# Band gap and volume per atom of crystals that contain germanium

Calculated values of the band gap and volume per atom for 10 crystals that contain germanium are summarized below. The calculations used PBE as implemented in VASP.

| crystal | structure | band gap (eV) | volume per atom (Å³) |
|---|---|---|---|
| BaHfInGe2 | Cmmm | 0.000 | 25.649 |
| HfSi2GeO8 | P3 | 4.387 | 19.218 |
| Si5GeP2N6 | Pm | 0.000 | 13.550 |
| Ga2GeTe2Se2 | I-4m2 | 0.000 | 25.505 |
| Al2Ga2GeO8 | C2/m | 2.815 | 10.908 |
| HfSiGe2O8 | P3 | 3.568 | 19.920 |
| TiNi3Si3Ge | Pm | 0.000 | 13.541 |
| ZrTiGeO6 | P3m1 | 1.568 | 10.065 |
| ZnGeCl6 | R-3 | 1.431 | 22.704 |
| Fe3Ge | Fm-3m | 0.000 | 11.691 |

The 4 crystals that contain oxygen have a mean band gap of 3.084 eV, the others one of 0.239 eV. Within this table, the band gap and the volume per atom show no clear relation.